Crystals of three elements: shear modulus, bulk modulus and volume per atom

The following table covers 11 crystals of three elements. The shear modulus, bulk modulus and volume per atom given there were calculated in LAMMPS 22 Jul 2025 with Stillinger-Weber.

\begin{tabular}{lrrrr}
\hline
crystal & structure & shear modulus (GPa) & bulk modulus (GPa) & volume per atom (Å³) \\
\hline
Zn3TeS2 & I-4m2 & 29.04 & 90 & 22.8 \\
ZnHgS2 & Pmn2\_1 & 27.05 & 81 & 22.4 \\
Zn6TeSe5 & R3 & 31.93 & 70 & 23.8 \\
CdHgS2 & Cm & 32.22 & 65 & 25.0 \\
Cd5SeS4 & Cm & 39.25 & 59 & 25.4 \\
ZnCdSe2 & Pmc2\_1 & 29.67 & 59 & 25.1 \\
HgCdSe2 & P3m1 & 24.62 & 53 & 27.9 \\
Zn5HgTe6 & Cm & 19.64 & 52 & 29.2 \\
Zn2HgTe3 & I-4m2 & 17.69 & 48 & 30.1 \\
Cd3Te2Se & Imm2 & 22.87 & 46 & 31.8 \\
Hg4Te3Se & I-42m & 15.29 & 44 & 32.2 \\
\hline
\end{tabular}

There is a general tendency for the shear modulus to be higher where the bulk modulus is higher. For Zn3TeS2 and Cd5SeS4 the tendency is reversed. The bulk modulus is 90 GPa for Zn3TeS2 and 59 GPa for Cd5SeS4, while the shear modulus is 29.04 GPa and 39.25 GPa, so that the shear modulus of Zn3TeS2 is lower despite its higher bulk modulus. Likewise, ZnHgS2 has a higher bulk modulus than CdHgS2, at 81 GPa against 65 GPa, but a lower shear modulus, at 27.05 GPa against 32.22 GPa. The mean shear modulus is 31.89 GPa for the 4 crystals that contain sulfur, against 23.10 GPa for the rest. The shear modulus ranges from 15.29 GPa for Hg4Te3Se to 39.25 GPa for Cd5SeS4.